In the following table, 10 crystals of space group R-3m are compared by their net spin moment per atom, formation energy and mean nearest-neighbour distance. These values come from calculations with PBEsol in VASP 6.6.1.

| crystal | net moment per atom (μB) | formation energy (eV/atom) | mean nearest-neighbour distance (Å) |
|---|---|---|---|
| FeAu | 1.41 | 0.26 | 2.7212 |
| MnFe3 | 1.79 | 0.06 | 2.3892 |
| CdFe2Co4Si | 1.25 | -0.11 | 2.3575 |
| Fe6Si | 1.67 | -0.22 | 2.3909 |
| Mg2Mn3AlTe8 | 0.82 | -0.30 | 2.7428 |
| ZnNi3O4 | 0.00 | -0.85 | 2.0798 |
| Fe7O8 | 0.29 | -1.03 | 2.0590 |
| MnNiO2 | 0.00 | -1.04 | 2.1050 |
| LiNiO2 | 0.25 | -1.36 | 1.9845 |
| Li4TaRh3O8 | 0.12 | -1.56 | 2.0461 |

The 5 crystals that contain oxygen have a mean net spin moment per atom of 0.13 μB, while the others have a mean net spin moment per atom of 1.39 μB. On the whole, the net spin moment per atom tends to be larger where the formation energy is higher. An exception is ZnNi3O4: its formation energy is higher than that of LiNiO2 (-0.85 eV/atom against -1.36 eV/atom), yet its net spin moment per atom is smaller (0.00 μB against 0.25 μB).